Calculations with r2SCAN in VASP give the density of states near the Fermi level, distance to the site's neighbours, change in volume per atom and substitution energy of the 8 point defects in crystals that contain lead shown in the table.

```
crystal	crystal structure	defect	DOS within 0.4 eV of the Fermi level (states/eV per atom)	mean distance to neighbours (Å)	change in volume (%)	substitution energy (eV)
ZnPd6Pb	P4/mmm	Ag-doped, cell of 32 atoms	0.806	2.821	-1.207	1.05
SrYPb6	Fm-3m	Ga-doped, cell of 32 atoms	0.413	3.410	-1.105	0.29
Rh3Pb2Se2	R-3m	Mn-doped, cell of 28 atoms	0.381	2.929	-1.508	0.02
Au2PbP2	Cmcm	Mg-doped, cell of 30 atoms	0.305	2.527	0.603	-0.09
SrNb2PbO6	P4/mmm	P-doped, cell of 30 atoms	0.284	2.330	3.901	4.17
Si3Pb	P-4m2	In-doped, cell of 32 atoms	0.178	2.564	-0.469	-0.21
Ag5Pb2O6	P-31m	Sn-doped, cell of 26 atoms	0.113	2.106	-1.759	-2.17
Si5Pb	P3m1	Al-doped, cell of 24 atoms	0.091	2.413	-2.469	-1.11
```

In general, the larger the distance to the site's neighbours, the higher the density of states near the Fermi level, although the trend is not strict. An exception: Ga-doped SrYPb6 has a larger distance to the site's neighbours than Ag-doped ZnPd6Pb (3.410 Å and 2.821 Å), but the density of states near the Fermi level of Ga-doped SrYPb6, 0.413 states/eV per atom, is lower than that of Ag-doped ZnPd6Pb, 0.806 states/eV per atom.